Take 11 point defects in crystals that contain titanium. Their gap between filled and empty levels and distance to the site's neighbours, as listed below, were obtained from HSE06 calculations in the unnamed code.

```json
[
  {"crystal": "Ti4AlN3", "crystal structure": "P6_3/mmc", "defect": "25% In", "gap between filled and empty levels (eV)": 0.0, "mean distance to neighbours (Å)": 2.969},
  {"crystal": "TiS2", "crystal structure": "I4_1/amd", "defect": "Sb-doped, cell of 24 atoms", "gap between filled and empty levels (eV)": 0.0, "mean distance to neighbours (Å)": 2.562},
  {"crystal": "TiFe4Si3", "crystal structure": "P4/mmm", "defect": "Sn-doped, cell of 32 atoms", "gap between filled and empty levels (eV)": 1.1, "mean distance to neighbours (Å)": 2.456},
  {"crystal": "MgTi2O5", "crystal structure": "Cmcm", "defect": "Se-doped, cell of 48 atoms", "gap between filled and empty levels (eV)": 3.1, "mean distance to neighbours (Å)": 2.452},
  {"crystal": "Ti3PbO7", "crystal structure": "P2_1/m", "defect": "Sn-doped, cell of 44 atoms", "gap between filled and empty levels (eV)": 2.7, "mean distance to neighbours (Å)": 2.409},
  {"crystal": "BaTiO3", "crystal structure": "Amm2", "defect": "S-doped, cell of 40 atoms", "gap between filled and empty levels (eV)": 3.5, "mean distance to neighbours (Å)": 2.333},
  {"crystal": "SrTiO3", "crystal structure": "I4/mcm", "defect": "Cl-doped, cell of 40 atoms", "gap between filled and empty levels (eV)": 0.0, "mean distance to neighbours (Å)": 2.304},
  {"crystal": "TiZnO3", "crystal structure": "R-3", "defect": "12.5% Cd", "gap between filled and empty levels (eV)": 4.8, "mean distance to neighbours (Å)": 2.258},
  {"crystal": "TiO2", "crystal structure": "Pnma", "defect": "12.5% Sb", "gap between filled and empty levels (eV)": 0.0, "mean distance to neighbours (Å)": 2.030},
  {"crystal": "Ti3Pb2O8", "crystal structure": "C2/m", "defect": "Sb-doped, cell of 26 atoms", "gap between filled and empty levels (eV)": 1.5, "mean distance to neighbours (Å)": 1.978},
  {"crystal": "Sr2TiO4", "crystal structure": "I4/mmm", "defect": "W-doped, cell of 63 atoms", "gap between filled and empty levels (eV)": 0.6, "mean distance to neighbours (Å)": 1.956}
]
```

Ti4AlN3 with 25% In has the largest distance to the site's neighbours here, 2.969 Å. W-doped Sr2TiO4 has the smallest, 1.956 Å. Put the distance to the site's neighbours next to the gap between filled and empty levels. No clear pattern shows up in this set. Compare S-doped BaTiO3 and Cl-doped SrTiO3. Their distance to the site's neighbours is nearly the same, 2.333 Å and 2.304 Å. Their gap between filled and empty levels is clearly different, 3.5 eV and 0.0 eV. Take the 8 crystals that contain oxygen as one group. Their distance to the site's neighbours averages 2.215 Å. Everything else averages 2.662 Å.